**Overview of band gap and effective hole mass for crystals that contain tin**

The table below lists the band gap and effective hole mass of 11 crystals that contain tin, all calculated with r2SCAN+rVV10 in VASP 6.6.1. All geometries were relaxed with PBE+D3(BJ) beforehand.

| crystal | band gap (eV) | hole mass (mₑ) |
|---|---|---|
| PtSnSe2S2 (Pm) | 0.40 | 0.33 |
| GeSnP2 (R3m) | 0.45 | 0.32 |
| SiSn4Se10 (P-3m1) | 0.45 | 0.74 |
| Sn2Se3S (P2/m) | 0.79 | 0.66 |
| HfSn4S10 (C2/m) | 1.04 | 0.54 |
| ZnSnO2 (P2_1/m) | 1.04 | 1.29 |
| Zr2Hf2SnS10 (P-3m1) | 1.05 | 0.71 |
| Sn4SeS7 (Pm) | 1.10 | 0.73 |
| HfSnS4 (P-3m1) | 1.21 | 0.72 |
| ZnSnO2 (Imma) | 1.58 | 0.81 |
| SnSb2O6 (R3) | 1.61 | 2.48 |

SnSb2O6 comes out with the largest effective hole mass, at 2.48 mₑ, while GeSnP2 has the smallest effective hole mass, at 0.32 mₑ. There is a rough trend that the band gap is larger where the effective hole mass is larger.

The trend breaks for ZnSnO2 (P2_1/m) and HfSnS4. ZnSnO2 (P2_1/m) has an effective hole mass of 1.29 mₑ and HfSnS4 one of 0.72 mₑ, yet the band gap is 1.04 eV for ZnSnO2 (P2_1/m) and 1.21 eV for HfSnS4, so smaller for ZnSnO2 (P2_1/m). SiSn4Se10 and Sn4SeS7 are a good example that a similar effective hole mass does not mean a similar band gap: 0.74 mₑ and 0.73 mₑ, but 0.45 eV and 1.10 eV.